The table below lists the band gap and ionisation energy of 15 films that contain silicon, calculated with PBE0@PBE in GPAW 26.7.0. These calculations start from structures relaxed with r2SCAN.

```
crystal         crystal structure             film  band gap (eV)  ionisation energy (eV)
ZrSiO4(110)              I4_1/amd            9.4 Å           7.07                    9.45
Li2SiO3(110)               Cmc2_1           14.0 Å           6.58                    7.45
SiO2(0001)                 P3_221            5.5 Å           6.28                   10.02
Al2Si2O7(001)                C2/c            4.4 Å           6.27                    7.92
SiGeO4(100)                  Cmmm           12.3 Å           5.70                    9.83
SnSiO4(100)               P-42_1m            4.5 Å           5.30                    9.68
LiSi2N3(110)               Cmc2_1            4.6 Å           5.26                    6.45
ZnSi2SnO6(001)               C2/c            7.7 Å           5.02                    7.62
Si3Sn(110)                   C2/m  3.9 Å, H-capped           4.37                    6.54
Al2SiGeO7(010)                 Cm            3.9 Å           3.76                    7.45
SiGe5(010)                   Imm2  6.1 Å, H-capped           2.70                    5.34
Si5Ge(100)                   Imm2  7.8 Å, H-capped           2.55                    5.41
SiGe(100)                    Ama2  7.8 Å, H-capped           2.42                    5.25
HfSiC2(11-20)                 R3m            9.8 Å           2.19                    4.51
ZrSiC2(10-10)              P6_3mc           14.2 Å           1.34                    3.85
```

- The band gap is largest for ZrSiO4(110) and smallest for ZrSiC2(10-10), at 7.07 eV and 1.34 eV respectively.
- A higher ionisation energy mostly goes with a larger band gap in this table.
- Compare SnSiO4(100) and Li2SiO3(110): the ionisation energy is 9.68 eV for SnSiO4(100) and 7.45 eV for Li2SiO3(110), so SnSiO4(100) has the higher ionisation energy. Its band gap, however, is smaller: 5.30 eV against 6.58 eV.
- The 8 crystals that contain oxygen have a mean band gap of 5.75 eV. The others have a mean of 2.98 eV.